The mean nearest-neighbour distance and maximum zone-centre phonon frequency without LO shift below are computed values. We got them with PET-MAD-S 1.6+D3(BJ) in UPET, for 9 crystals that contain sulfur.

```
crystal      structure  mean nearest-neighbour distance (Å)  max. phonon at Γ, no LO shift (cm⁻¹)
Sn4Te3SeS4        P3m1                                2.701                                   304
NaIn2AgS4         C2/m                                2.673                                   297
Sn4SeS7             Pm                                2.575                                   345
TiSn2S6           C2/m                                2.497                                   367
Nb2Sn3S10         C2/m                                2.486                                   362
Ga4Te2SeS         P3m1                                2.482                                   308
Zn2Cd3Se2S3        R3m                                2.451                                   333
MoS2          P6_3/mmc                                2.404                                   444
BeAl2P2S         P-6m2                                2.234                                   898
```

Put the mean nearest-neighbour distance next to the maximum zone-centre phonon frequency without LO shift. Mostly, when one goes up, the other goes down. But look at TiSn2S6 and Zn2Cd3Se2S3. TiSn2S6 has the larger mean nearest-neighbour distance, 2.497 Å against 2.451 Å. Yet its maximum zone-centre phonon frequency without LO shift is higher: 367 cm⁻¹ against 333 cm⁻¹.

Here's another one. Sn4SeS7 has the larger mean nearest-neighbour distance, 2.575 Å against 2.482 Å for Ga4Te2SeS. But its maximum zone-centre phonon frequency without LO shift is higher: 345 cm⁻¹ against 308 cm⁻¹. For the mean nearest-neighbour distance, the two ends are Sn4Te3SeS4 at 2.701 Å and BeAl2P2S at 2.234 Å.